### Results for germanium vacancies in crystals that contain germanium: defect formation energy, maximum shift of a host atom and outward shift of the neighbours

Calculations with LDA in CP2K 2026.2 give the defect formation energy, maximum shift of a host atom and outward shift of the neighbours of 13 germanium vacancies in crystals that contain germanium. The table collects the results.

```json
[
  {"crystal": "Si7Ge", "crystal structure": "R3m", "defect": "Ge vacancy, cell of 31 atoms", "defect formation energy (eV)": 3.31, "max. shift of a host atom (Å)": 0.29, "mean outward shift of neighbours (Å)": -0.177},
  {"crystal": "Ge2SnTe2Se", "crystal structure": "P3m1", "defect": "Ge vacancy (next to 3 Se and 3 Te), cell of 23 atoms", "defect formation energy (eV)": 0.49, "max. shift of a host atom (Å)": 0.48, "mean outward shift of neighbours (Å)": 0.003},
  {"crystal": "Ge", "crystal structure": "P6_3/mmc", "defect": "Ge vacancy, +1.2% biaxial strain in the (0001) plane, cell of 35 atoms", "defect formation energy (eV)": 2.54, "max. shift of a host atom (Å)": 0.46, "mean outward shift of neighbours (Å)": -0.219},
  {"crystal": "GeBi2Te4", "crystal structure": "R3m", "defect": "Ge vacancy, cell of 27 atoms", "defect formation energy (eV)": 1.08, "max. shift of a host atom (Å)": 0.19, "mean outward shift of neighbours (Å)": -0.009},
  {"crystal": "Si3Ge3N8", "crystal structure": "R-3m", "defect": "Ge vacancy (4-fold site), cell of 27 atoms", "defect formation energy (eV)": 8.68, "max. shift of a host atom (Å)": 0.18, "mean outward shift of neighbours (Å)": 0.162},
  {"crystal": "GeSnO2", "crystal structure": "P4/nmm", "defect": "Ge vacancy, cell of 31 atoms", "defect formation energy (eV)": 1.12, "max. shift of a host atom (Å)": 0.24, "mean outward shift of neighbours (Å)": 0.235},
  {"crystal": "Ge9Sn", "crystal structure": "R3m", "defect": "Ge vacancy (site 8 of 9), cell of 29 atoms", "defect formation energy (eV)": 2.56, "max. shift of a host atom (Å)": 0.40, "mean outward shift of neighbours (Å)": -0.332},
  {"crystal": "ZnGeP2", "crystal structure": "I-42d", "defect": "Ge vacancy, cell of 31 atoms", "defect formation energy (eV)": 4.12, "max. shift of a host atom (Å)": 0.21, "mean outward shift of neighbours (Å)": -0.211},
  {"crystal": "GeSn3", "crystal structure": "P2/m", "defect": "Ge vacancy, cell of 31 atoms", "defect formation energy (eV)": 1.35, "max. shift of a host atom (Å)": 2.12, "mean outward shift of neighbours (Å)": -0.525},
  {"crystal": "Si3Ge5", "crystal structure": "P3m1", "defect": "Ge vacancy (site 5 of 5), cell of 31 atoms", "defect formation energy (eV)": 3.20, "max. shift of a host atom (Å)": 0.31, "mean outward shift of neighbours (Å)": -0.181},
  {"crystal": "SiGe5", "crystal structure": "Imm2", "defect": "Ge vacancy (next to 2 Ge and 2 Si), cell of 29 atoms", "defect formation energy (eV)": 3.18, "max. shift of a host atom (Å)": 0.38, "mean outward shift of neighbours (Å)": -0.326},
  {"crystal": "SiGeSn", "crystal structure": "P3m1", "defect": "Ge vacancy (next to 4 Sn), cell of 23 atoms", "defect formation energy (eV)": 1.63, "max. shift of a host atom (Å)": 0.45, "mean outward shift of neighbours (Å)": -0.325},
  {"crystal": "Si4Ge5Sn", "crystal structure": "R3m", "defect": "Ge vacancy (site 4 of 5), cell of 29 atoms", "defect formation energy (eV)": 2.70, "max. shift of a host atom (Å)": 2.08, "mean outward shift of neighbours (Å)": -0.605}
]
```

The outward shift of the neighbours and the maximum shift of a host atom tend to move in opposite directions. Where the outward shift of the neighbours is larger, the maximum shift of a host atom is mostly smaller. Not every pair follows this. The Ge vacancy in Ge2SnTe2Se has an outward shift of the neighbours of 0.003 Å, and the Ge vacancy in ZnGeP2 one of −0.211 Å. The maximum shift of a host atom of the Ge vacancy in Ge2SnTe2Se is larger, however, at 0.48 Å compared with 0.21 Å. The Ge vacancy in Ge and the Ge vacancy in Ge9Sn also run against the tendency. With −0.219 Å, the outward shift of the neighbours of the Ge vacancy in Ge is larger than the −0.332 Å of the Ge vacancy in Ge9Sn. The maximum shift of a host atom of the Ge vacancy in Ge, at 0.46 Å, is larger than that of the Ge vacancy in Ge9Sn, at 0.40 Å. The defect energies are for neutral defects. Atoms are taken to be exchanged with the pure elements.